## Table: distance to the site's neighbours, change in volume per atom and density of states near the Fermi level of point defects in crystals that contain zirconium

Below are 11 point defects in crystals that contain zirconium. Their distance to the site's neighbours, change in volume per atom and density of states near the Fermi level come from calculations with PBEsol, run in GPAW.

| crystal | crystal structure | defect | mean distance to neighbours (Å) | change in volume (%) | DOS within 0.4 eV of the Fermi level (states/eV per atom) |
|---|---|---|---|---|---|
| ZrAl3 | I4/mmm | 25% Ta | 2.86 | -2.28 | 0.280 |
| Zr2CuSb3 | P-4m2 | 16.7% Si | 2.74 | -1.63 | 0.547 |
| Zr2SeC | R-3m | W-doped, cell of 28 atoms | 2.13 | -1.19 | 0.351 |
| ZrTiAs2 | P-6m2 | P-doped, cell of 32 atoms | 2.69 | -0.52 | 0.426 |
| ZrCuSi2 | P4/nmm | 12.5% Hf | 2.83 | -0.22 | 0.393 |
| ZrTiN2 | C2/m | 16.7% Hf | 2.20 | -0.17 | 0.392 |
| Zr2ZnPt | P4mm | 12.5% Al | 2.81 | 0.37 | 0.592 |
| Zr2TiPdSi4 | Pm | 12.5% Ga | 2.70 | 0.66 | 0.557 |
| Zr3Mo3Si2 | R32 | 25% Zn, −2% biaxial strain in the (0001) plane | 2.89 | 0.83 | 0.981 |
| Zr5Ge3 | P6_3/mcm | 16.7% Sn | 2.99 | 2.42 | 0.525 |
| ZrCo2 | cubic Laves | W-doped, cell of 24 atoms | 2.44 | 2.60 | 1.235 |

For most crystals here, the density of states near the Fermi level and the change in volume per atom change in the same direction. A higher density of states near the Fermi level usually comes with a larger change in volume per atom. The tendency does not hold everywhere. Take Zr2CuSb3 with 16.7% Si and ZrTiN2 with 16.7% Hf. The density of states near the Fermi level of Zr2CuSb3 with 16.7% Si is 0.547 states/eV per atom and that of ZrTiN2 with 16.7% Hf is 0.392 states/eV per atom, so Zr2CuSb3 with 16.7% Si has the higher density of states near the Fermi level. Even so, the change in volume per atom of Zr2CuSb3 with 16.7% Si is smaller than that of ZrTiN2 with 16.7% Hf, -1.63 % compared with -0.17 %.